We calculated the electronic permittivity and effective hole mass of 13 crystals that contain chlorine with PBEsol, using the unnamed plane-wave code. The table collects the results.

\begin{tabular}{lrrr}
\hline
crystal & structure & electronic relative permittivity & hole mass (mₑ) \\
\hline
K2Ag4IBrCl4 & Pm & 3.530 & 3.3 \\
K4BrCl3 & R-3m & 2.448 & 2.1 \\
K2BrClO6 & R3m & 2.663 & 2.0 \\
Cs2PtI2Cl2 & Cmmm & 3.429 & 1.7 \\
K2BrCl & P4/mmm & 2.496 & 1.3 \\
Na3BrCl2 & P-6m2 & 2.690 & 1.1 \\
Cs2TiBr3Cl3 & R3m & 3.690 & 1.0 \\
LiAgCl2 & Pmmn & 4.102 & 1.0 \\
K4I3Cl & Im-3m & 3.204 & 0.7 \\
Ac4Br3ClO4 & I4mm & 4.457 & 0.7 \\
TlCl & rock salt & 4.653 & 0.4 \\
Au2BrCl & I4\_1md & 5.729 & 0.4 \\
Au4BrCl3 & Imm2 & 5.695 & 0.4 \\
\hline
\end{tabular}

Crystals with a larger effective hole mass mostly have a lower electronic permittivity. K2Ag4IBrCl4 and K2BrCl go against this. K2Ag4IBrCl4 has the larger effective hole mass, 3.3 mₑ to 1.3 mₑ, while its electronic permittivity of 3.530 is higher than the 2.496 of K2BrCl. If we group by whether the crystals contain potassium, the 5 that do average 1.9 mₑ in effective hole mass, and the others 0.8 mₑ.